**Table of band gaps: crystals of space group C2/m**

For 16 crystals of space group C2/m, band gaps were calculated with PBEsol in GPAW 26.7.0, and the table gives the results. All calculations use structures relaxed with PBE. Mean atomic masses come from the formulas, not from the calculations.

| crystal | band gap (eV) | mean atomic mass (u) |
|---|---|---|
| W3MoSi8 | 0.000 | 73 |
| TaReSi4 | 0.000 | 80 |
| AlIn2Sb2P | 0.000 | 89 |
| WAs2 | 0.000 | 111 |
| Cu2Pd5 | 0.000 | 94 |
| AlIn2Sb2As | 0.000 | 96 |
| AlIn2Sb2N | 0.000 | 86 |
| AgAu3S2 | 0.159 | 127 |
| MnFeS2O8 | 0.202 | 25 |
| Sr2NbInN4 | 0.419 | 55 |
| Y2ScAl2N5 | 0.765 | 35 |
| Zr2TiSiO8 | 1.447 | 32 |
| Ga2In2SiO8 | 1.523 | 40 |
| Na3In2Cl5 | 2.645 | 48 |
| Y6TaNbO14 | 2.985 | 47 |
| Sr2TaGaO6 | 3.983 | 52 |

Split by whether they contain tantalum, the crystals give mean band gaps of 2.323 eV for the 3 that do and 0.551 eV for the others. A larger band gap tends to go with a lower mean atomic mass, with some exceptions. The tendency fails for Sr2TaGaO6 and MnFeS2O8: band gap 3.983 eV against 0.202 eV, mean atomic mass 52 u against 25 u. The crystal with the larger band gap, Sr2TaGaO6, has the higher mean atomic mass. AgAu3S2 and W3MoSi8 are also an exception: AgAu3S2 has the larger band gap (0.159 eV against 0.000 eV), yet its mean atomic mass is higher (127 u against 73 u).